# Crystals of space group I-4 that contain oxygen and their calculated maximum atomic spin moment and formation energy

Calculations with VASP 6.6.1 at the PBE level yielded the maximum atomic spin moment and formation energy reported below for 10 crystals of space group I-4 that contain oxygen. The mean atomic mass is not a calculated result but follows directly from the chemical formula.

```
crystal	max. spin moment of an atom (μB)	formation energy (eV/atom)	mean atomic mass (u)
LiMnPO4	4.5	-2.1364	22.4
LiMnAsO4	4.4	-1.5687	28.7
LiFeAsO4	3.5	-1.3917	28.8
LiFePO4	3.5	-1.9267	22.5
BaSrRuSnO6	1.4	-1.9264	54.1
CaMgNi4O8	0.7	-1.3478	30.5
Cu4SiGeO8	0.6	-1.1314	34.5
BaSrCuWO6	0.6	-2.2480	56.8
TaOsBi2O8	0.5	-1.5197	76.4
TaOsSb2O8	0.4	-1.4294	61.9
```

A lower mean atomic mass is mostly found in crystals whose maximum atomic spin moment is larger. For LiMnAsO4 and LiFePO4 the tendency does not hold. With 4.4 μB, the maximum atomic spin moment of LiMnAsO4 is larger than the 3.5 μB of LiFePO4, yet its mean atomic mass, 28.7 u, is higher than 22.5 u.